Here you find 19 point defects in crystals that contain oxygen with their defect formation energy, gap between filled and empty levels and maximum shift of a host atom, all calculated with r2SCAN using the unnamed code.

```json
[
  {"crystal": "InAu7O4", "crystal structure": "C2/m", "defect": "O interstitial, cell of 37 atoms", "defect formation energy (eV)": -1.63, "gap between filled and empty levels (eV)": 0.52, "max. shift of a host atom (Å)": 1.9},
  {"crystal": "KBa4Sb3O", "crystal structure": "I4/mcm", "defect": "Ba interstitial, cell of 37 atoms", "defect formation energy (eV)": 1.48, "gap between filled and empty levels (eV)": 0.00, "max. shift of a host atom (Å)": 1.6},
  {"crystal": "Ag2ReTcO8", "crystal structure": "I-4", "defect": "O vacancy (next to 1 Tc), cell of 23 atoms", "defect formation energy (eV)": 3.50, "gap between filled and empty levels (eV)": 1.20, "max. shift of a host atom (Å)": 1.4},
  {"crystal": "MgO", "crystal structure": "wurtzite", "defect": "Mg interstitial, cell of 37 atoms", "defect formation energy (eV)": 11.41, "gap between filled and empty levels (eV)": 0.00, "max. shift of a host atom (Å)": 0.8},
  {"crystal": "LaY3O6", "crystal structure": "P3m1", "defect": "Y vacancy (site 2 of 3), cell of 29 atoms", "defect formation energy (eV)": 14.10, "gap between filled and empty levels (eV)": 0.15, "max. shift of a host atom (Å)": 0.6},
  {"crystal": "BaSrHf2O6", "crystal structure": "Cmmm", "defect": "Hf vacancy, cell of 29 atoms", "defect formation energy (eV)": 17.74, "gap between filled and empty levels (eV)": 0.00, "max. shift of a host atom (Å)": 0.5},
  {"crystal": "Ti2SnPb3O9", "crystal structure": "Cm", "defect": "Pb vacancy (3-fold site), cell of 44 atoms", "defect formation energy (eV)": 4.50, "gap between filled and empty levels (eV)": 0.82, "max. shift of a host atom (Å)": 0.5},
  {"crystal": "PbTiO3", "crystal structure": "P2_1/m", "defect": "O vacancy (1-fold site), cell of 29 atoms", "defect formation energy (eV)": 5.02, "gap between filled and empty levels (eV)": 1.11, "max. shift of a host atom (Å)": 0.3},
  {"crystal": "ThHf2O6", "crystal structure": "P-31m", "defect": "Hf interstitial, cell of 28 atoms", "defect formation energy (eV)": 4.01, "gap between filled and empty levels (eV)": 0.46, "max. shift of a host atom (Å)": 0.3},
  {"crystal": "InBO3", "crystal structure": "R-3c", "defect": "H interstitial, cell of 41 atoms", "defect formation energy (eV)": 2.48, "gap between filled and empty levels (eV)": 0.00, "max. shift of a host atom (Å)": 0.3},
  {"crystal": "MgZnO2", "crystal structure": "Cm", "defect": "Zn vacancy (site 1 of 4), cell of 31 atoms", "defect formation energy (eV)": 6.34, "gap between filled and empty levels (eV)": 0.19, "max. shift of a host atom (Å)": 0.2},
  {"crystal": "VSeO4", "crystal structure": "P2_1/c", "defect": "O vacancy (next to 1 Se and 2 V), cell of 47 atoms", "defect formation energy (eV)": 3.69, "gap between filled and empty levels (eV)": 0.89, "max. shift of a host atom (Å)": 0.2},
  {"crystal": "K6Si2O7", "crystal structure": "P2_1/c", "defect": "H interstitial, cell of 31 atoms", "defect formation energy (eV)": 2.22, "gap between filled and empty levels (eV)": 0.49, "max. shift of a host atom (Å)": 0.2},
  {"crystal": "GaBO3", "crystal structure": "R-3c", "defect": "H interstitial, cell of 41 atoms", "defect formation energy (eV)": 3.75, "gap between filled and empty levels (eV)": 0.00, "max. shift of a host atom (Å)": 0.2},
  {"crystal": "Li2TaNbO6", "crystal structure": "R3", "defect": "Li vacancy (site 1 of 2), cell of 39 atoms", "defect formation energy (eV)": 5.56, "gap between filled and empty levels (eV)": 0.00, "max. shift of a host atom (Å)": 0.2},
  {"crystal": "ZrHfTiGeO8", "crystal structure": "I-4", "defect": "Ge vacancy, cell of 59 atoms", "defect formation energy (eV)": 11.36, "gap between filled and empty levels (eV)": 1.14, "max. shift of a host atom (Å)": 0.1},
  {"crystal": "GaInCu2O4", "crystal structure": "C2/m", "defect": "Cu vacancy, cell of 31 atoms", "defect formation energy (eV)": 1.14, "gap between filled and empty levels (eV)": 0.00, "max. shift of a host atom (Å)": 0.1},
  {"crystal": "Al2CoO4", "crystal structure": "spinel", "defect": "Co vacancy, cell of 55 atoms", "defect formation energy (eV)": 3.60, "gap between filled and empty levels (eV)": 0.00, "max. shift of a host atom (Å)": 0.1},
  {"crystal": "La3SO3", "crystal structure": "R-3", "defect": "Cu interstitial, cell of 29 atoms", "defect formation energy (eV)": 0.79, "gap between filled and empty levels (eV)": 0.37, "max. shift of a host atom (Å)": 0.1}
]
```

If I take only the 3 crystals that contain titanium, the mean gap between filled and empty levels is 1.02 eV. Without them it is 0.27 eV. In this table, maximum shift of a host atom and gap between filled and empty levels are not related in any clear way.

For the defect energies, the defects are neutral and any atom added or removed is exchanged with its pure element.